# Maximum zone-centre phonon frequency without LO shift, mean nearest-neighbour distance and Poisson's ratio for a set of crystals that contain zinc

The data cover 13 crystals that contain zinc. For each one the table gives the maximum zone-centre phonon frequency without LO shift, mean nearest-neighbour distance and Poisson's ratio. We calculated them with Stillinger-Weber, using LAMMPS 22 Jul 2025.

```
crystal,"max. phonon at Γ, no LO shift (cm⁻¹)",mean nearest-neighbour distance (Å),Poisson's ratio
Zn3Te2Se (Imm2),311.1,2.5250,0.320
ZnCdHgSe3 (Cm),308.9,2.5179,0.305
Zn2TeSe (I-42d),318.0,2.5160,0.313
Zn3TeSe2 (I-4m2),323.6,2.5007,0.316
Zn3Hg3TeS5 (P3m1),441.5,2.4197,0.350
Zn3CdSe2S2 (R3m),448.2,2.4044,0.301
Zn5TeSeS3 (R3m),448.4,2.3983,0.336
Zn5CdSe3S3 (Cm),443.3,2.3948,0.308
Zn3HgSeS3 (P3m1),453.9,2.3883,0.355
ZnHgS2 (P6_3mc),449.5,2.3876,0.354
Zn5HgS6 (Pm),466.3,2.3555,0.359
Zn4HgS5 (R3m),463.1,2.3524,0.364
ZnS (P6_3mc),474.0,2.3402,0.372
```

The table shows a trend. Where the Poisson's ratio is higher, the maximum zone-centre phonon frequency without LO shift is mostly higher. Zn3Te2Se is an exception. Its Poisson's ratio is higher than that of Zn3CdSe2S2 (0.320 against 0.301). Yet its maximum zone-centre phonon frequency without LO shift is lower: 311.1 cm⁻¹ against 448.2 cm⁻¹. Of the crystals listed, 8 contain selenium. On average their Poisson's ratio is 0.319. The other crystals average 0.360. ZnS has the highest Poisson's ratio in the table, 0.372. Zn3CdSe2S2 has the lowest Poisson's ratio, 0.301.

These calculations do not show whether all of these crystals can be made. Some exist only on paper.